**Table of formation energy, effective electron mass and minimum direct gap for crystals of space group Cmmm**

Calculated formation energy, effective electron mass and minimum direct gap are given here for 7 crystals of space group Cmmm. The method is PBE, and the program is CP2K.

| crystal | formation energy (eV/atom) | electron mass (mₑ) | minimum direct gap (eV) |
|---|---|---|---|
| Ca3Zr2HfO9 | −3.2093 | 0.55 | 3.72 |
| La2ScAl3O9 | −3.0923 | 0.82 | 2.42 |
| LuNbO4 | −3.0070 | 0.88 | 2.26 |
| NbGaO4 | −2.2386 | 0.56 | 1.49 |
| ZrGe2SnO8 | −1.8716 | 0.26 | 1.25 |
| MoTeO6 | −1.0346 | 0.37 | 0.46 |
| BiSbO4 | −0.9598 | 0.37 | 1.41 |

A higher formation energy mostly goes with a smaller minimum direct gap. This is a tendency, not a strict rule. One exception is BiSbO4. Its formation energy of −0.9598 eV/atom exceeds the −1.8716 eV/atom of ZrGe2SnO8. Its minimum direct gap, 1.41 eV, is nevertheless larger than the 1.25 eV of ZrGe2SnO8. The formation energy is highest for BiSbO4 (−0.9598 eV/atom). It is lowest for Ca3Zr2HfO9 (−3.2093 eV/atom).